Calculated mean nearest-neighbour distance and minimum optical phonon frequency for crystals that contain silver

Calculated here with PBEsol in GPAW: mean nearest-neighbour distance and minimum optical phonon frequency of 9 crystals that contain silver, one row per crystal.

| crystal | structure | mean nearest-neighbour distance (Å) | min. optical phonon at Γ (cm⁻¹) |
|---|---|---|---|
| Ag2SnCl6 | Fm-3m | 2.619 | -133.95 |
| KAgF2 | P-3m1 | 2.526 | 60.98 |
| AgMo3 | P4/mmm | 2.630 | 70.52 |
| SrAgP | P6_3/mmc | 2.761 | 78.36 |
| Al7Ag | Cmmm | 2.808 | 79.88 |
| AgMo | WC type | 2.739 | 97.24 |
| Cu2AgSn | F-43m | 2.723 | 103.72 |
| LiGa2Ag | Heusler | 2.737 | 125.18 |
| CdAg2 | I4/mmm | 2.836 | 127.02 |

As a rule, though with exceptions, the minimum optical phonon frequency is higher in crystals whose mean nearest-neighbour distance is larger. Compared with Cu2AgSn, SrAgP has a larger mean nearest-neighbour distance, 2.761 Å against 2.723 Å, and nevertheless a lower minimum optical phonon frequency, 78.36 cm⁻¹ against 103.72 cm⁻¹. Although Ag2SnCl6 and AgMo3 hardly differ in mean nearest-neighbour distance (2.619 Å versus 2.630 Å), their minimum optical phonon frequency values, -133.95 cm⁻¹ and 70.52 cm⁻¹, are clearly different.

In this table, a minus sign on a phonon frequency means that the frequency is imaginary, and with such a mode the structure cannot be stable in its present form.